Using VASP with r2SCAN, we computed the maximum gap near the Fermi level, distance to the site's neighbours and change in volume per atom of 14 point defects in crystals that contain tellurium. The table gives the values.

```
crystal       crystal structure                      defect  max. gap near the Fermi level (eV)  mean distance to neighbours (Å)  change in volume (%)
Zn4Cd2Te3Se3               P3m1                      25% Al                               0.284                            2.514                −0.953
InTlTe2                  I4/mcm                    12.5% Sn                               0.317                            2.916                 0.089
Ag2SiTe3                 Cmc2_1  Pb-doped, cell of 36 atoms                               0.353                            3.159                 1.562
Rb2TeSe4                   C2/m                    16.7% Nb                               0.405                            2.514                 2.309
CdHg2Te3                   Imm2  Bi-doped, cell of 30 atoms                               0.458                            3.047                 2.501
Zn4Cd4Te5Se3                 Pm                    12.5% Ga                               0.495                            2.739                −0.243
Pb2TeSe                      Pm  Au-doped, cell of 24 atoms                               0.512                            2.976                −2.021
CdTe                   wurtzite                    5.56% Ga                               0.870                            2.796                −0.004
Zn3CdTeS3                  P3m1  Se-doped, cell of 32 atoms                               0.905                            2.450                −1.556
In2HgTe4                    I-4                      25% Zr                               0.923                            2.780                 1.463
Zn2TeSe                     R3m  Bi-doped, cell of 28 atoms                               1.050                            2.651                 1.885
Mg2ZnCdTe4                   Cm                    12.5% In                               1.139                            2.947                 1.258
Zn5TeSe2S2                I-4m2                      10% Al                               1.560                            2.301                 1.055
NaLiGeTeO6                   R3  Sn-doped, cell of 40 atoms                               3.755                            2.063                 2.659
```

At the top of the range for change in volume per atom was Sn-doped NaLiGeTeO6 with 2.659 %. At the bottom was Au-doped Pb2TeSe with −2.021 %. Sorting the crystals by change in volume per atom did not bring the maximum gap near the Fermi level into any clear order.